### Exercise: comparing distance to the site's neighbours and change in volume per atom across point defects in crystals that contain phosphorus

The table below lists the distance to the site's neighbours and change in volume per atom of 9 point defects in crystals that contain phosphorus, all calculated with PBE in VASP.

```
crystal      crystal structure                                                               defect  mean distance to neighbours (Å)  change in volume (%)
AlIn5P6                  P-4m2                                            O-doped, cell of 24 atoms                            2.315                 -3.00
Al4PN3                      Pm  Si-doped, +1.5% biaxial strain in the (001) plane, cell of 32 atoms                            2.349                  3.18
AlGaSbP             I2_12_12_1                                                             12.5% Ge                            2.483                  0.79
Al3InSb2AsP               Pmm2                                           Si-doped, cell of 32 atoms                            2.491                 -0.13
LaFe4P12                  Im-3                                                               25% Al                            2.472                  4.86
Ga2PN                    P-4m2                                            O-doped, cell of 32 atoms                            2.187                  0.83
Al6Sb2As3P                  Cm                                           Te-doped, cell of 36 atoms                            2.758                  1.34
Al4GaP5                    I-4                                                             6.67% Se                            2.541                  0.41
Al5GaAsP5                   Cm                                                                20% S                            2.422                 -0.81
```

In this set, no crystal has a change in volume per atom above that of LaFe4P12 with 25% Al (4.86 %), and none has one below that of O-doped AlIn5P6 (-3.00 %). In this table, the change in volume per atom and the distance to the site's neighbours show no clear relation.